VASP 6.6.1 was used to compute the density of states near the Fermi level and energy above the bulk of 10 sheets that contain palladium with PBE+D3(BJ). The table collects the results.

| crystal | form | DOS within 0.2 eV of the Fermi level (states/eV per atom) | energy above the bulk (J/m²) |
|---|---|---|---|
| Nb2PdS3O3 | 2 layers | 0.132 | 0.450 |
| Ta2PdS6 | 2 layers | 0.150 | 0.539 |
| Ta2PdSe2S4 | single layer | 0.151 | 0.519 |
| Ta2PdSe6 | single layer | 0.151 | 0.534 |
| Nb2PdS6 | 2 layers | 0.160 | 0.545 |
| TiPdMoS6 | 2 layers | 0.224 | 0.596 |
| PdPtTe2Se2 | 2 layers | 0.295 | 1.003 |
| PdBi2 | 4 layers | 0.414 | 1.078 |
| ScPd5I2 | 2 layers | 0.494 | 0.618 |
| TiPd2Te4Se2 | single layer | 0.537 | 0.785 |

There is a clear trend. A higher density of states near the Fermi level tends to come with a higher energy above the bulk. A few crystals may break it. The tendency does not hold for ScPd5I2 and PdPtTe2Se2. With 0.494 states/eV per atom against 0.295 states/eV per atom, ScPd5I2 has the higher density of states near the Fermi level, but with 0.618 J/m² against 1.003 J/m², its energy above the bulk is lower.